Calculated electron–phonon coupling constant, density and electron mean free path at 300 K of crystals that contain germanium

The table below lists the electron–phonon coupling constant, density and electron mean free path at 300 K of 12 crystals that contain germanium, all calculated with PBEsol in the unnamed plane-wave code.

| crystal | structure | electron–phonon coupling λ | density (g/cm³) | electron mean free path at 300 K (nm) |
|---|---|---|---|---|
| NaZnGe | P4/nmm | 0.433 | 4.5 | 10 |
| Ti2VSi4Ge2 | C222 | 0.222 | 5.4 | 13 |
| CaGe2Sn2 | P-3m1 | 0.500 | 5.5 | 8 |
| TiSiGe | F222 | 0.288 | 5.6 | 11 |
| Zr2Ti2SiGe | P4mm | 0.474 | 5.9 | 4 |
| RuSiGe | P4/nmm | 0.305 | 7.4 | 9 |
| ZrCoGe2 | P4/nmm | 0.344 | 7.8 | 7 |
| Cu3Ge | Cu3Au type | 0.319 | 8.9 | 13 |
| MoGe | WC type | 0.169 | 9.0 | 14 |
| TaSiGe | F222 | 0.464 | 10.3 | 6 |
| HfGe | Cmcm | 0.268 | 11.7 | 10 |
| TaRuGe | P4/nmm | 0.557 | 12.6 | 4 |

In terms of density, NaZnGe sits at the low end with 4.5 g/cm³ and TaRuGe at the high end with 12.6 g/cm³. Sorting by electron mean free path at 300 K does not bring the density into any recognisable order. The mean density is 5.6 g/cm³ for the 3 crystals that contain titanium and 8.6 g/cm³ for all other crystals in the table.